## Computed layer spacing and energy above the bulk across sheets that contain sulfur

The following table gives layer spacing and energy above the bulk for each of 7 sheets that contain sulfur, as calculated at the LDA level in Quantum ESPRESSO.

| crystal | form | layer spacing (Å) | energy above the bulk (J/m²) |
|---|---|---|---|
| PtS2 | 2 layers | 4.582 | 0.36 |
| PtSeS | 2 layers | 4.707 | 0.44 |
| MoS2 | 3 layers | 6.029 | 0.21 |
| ZrS2 | 2 layers | 5.646 | 0.22 |
| WS2 | 4 layers | 6.075 | 0.20 |
| NbS2 | 5 layers | 5.950 | 0.27 |
| ZrSeS | 3 layers | 5.807 | 0.23 |

Of all entries, PtS2 shows the smallest layer spacing, 4.582 Å, and WS2 the largest, 6.075 Å. There is a general tendency for the layer spacing to be smaller in crystals whose energy above the bulk is higher. An exception is found in NbS2 and ZrS2. The energy above the bulk is 0.27 J/m² for NbS2 and 0.22 J/m² for ZrS2, so NbS2 has the higher energy above the bulk, while its layer spacing, 5.950 Å, is larger than that of ZrS2, 5.646 Å.